For 12 sheets that contain tungsten, the energy above the bulk, mean nearest-neighbour distance and layer spacing given below were obtained from SevenNet-0+D3(BJ) calculations performed in SevenNet.

| crystal | form | energy above the bulk (J/m²) | mean nearest-neighbour distance (Å) | layer spacing (Å) |
|---|---|---|---|---|
| WTeS | 4 layers | 0.7 | 2.525 | 6.5728 |
| WSe2 | 4 layers | 0.6 | 2.539 | 6.4401 |
| W2Se3S | 2 layers | 0.5 | 2.473 | 6.3365 |
| W2MoS6 | 2 layers | 0.5 | 2.408 | 5.9881 |
| W3MoS8 | 2 layers | 0.5 | 2.408 | 6.0042 |
| WMoS4 | 3 layers | 0.5 | 2.406 | 5.9529 |
| W2Mo2Se3S5 | 2 layers | 0.5 | 2.434 | 6.0813 |
| WS2 | 3 layers | 0.5 | 2.410 | 6.0292 |
| W2MoSeS5 | 2 layers | 0.5 | 2.417 | 6.0437 |
| WSeS | 4 layers | 0.5 | 2.441 | 6.2908 |
| W2SeS3 | 2 layers | 0.5 | 2.423 | 6.1357 |
| Cu2WP2Cl2 | 3 layers | 0.5 | 2.284 | 5.2862 |

Among the entries, the largest mean nearest-neighbour distance belongs to WSe2, at 2.539 Å, and the smallest to Cu2WP2Cl2, at 2.284 Å. The data show a tendency for the mean nearest-neighbour distance to be larger in crystals whose layer spacing is larger. WTeS and WSe2 depart from this tendency. WTeS has the larger layer spacing (6.5728 Å against 6.4401 Å), yet its mean nearest-neighbour distance (2.525 Å) is smaller than that of WSe2 (2.539 Å).